Table of ionisation energy and minimum direct gap: films with (100) faces

This table holds calculated ionisation energy and minimum direct gap for 7 films with (100) faces. The method is PBEsol, and the program is GPAW 26.7.0. All crystal structures had first been relaxed with PBE.

\begin{tabular}{lrrrr}
\hline
crystal & crystal structure & film & ionisation energy (eV) & minimum direct gap (eV) \\
\hline
CaMgH4(100) & P2\_1/m & 11.5 Å & 5.72 & 2.79 \\
ZrO2(100) & P4\_2/nmc & 5.4 Å & 5.01 & 2.63 \\
CaHfTeO2(100) & I4mm & 7.6 Å & 3.04 & 1.27 \\
Al4GaAs5(100) & Imm2 & 8.1 Å & 5.32 & 1.14 \\
AlGaInN3(100) & – & 10 Å, Ga at the surface & 5.61 & 1.03 \\
Pb3SeS2(100) & C2/m & 12.9 Å & 4.48 & 0.95 \\
AlIn2N3(100) & – & 10 Å, In at the surface & 5.26 & 0.77 \\
\hline
\end{tabular}

The ionisation energy does not follow the minimum direct gap in any clear way. The ionisation energy is highest for CaMgH4(100), at 5.72 eV, and lowest for CaHfTeO2(100), at 3.04 eV. Mean ionisation energy: 5.40 eV for the 3 crystals that contain aluminium, 4.56 eV for the rest.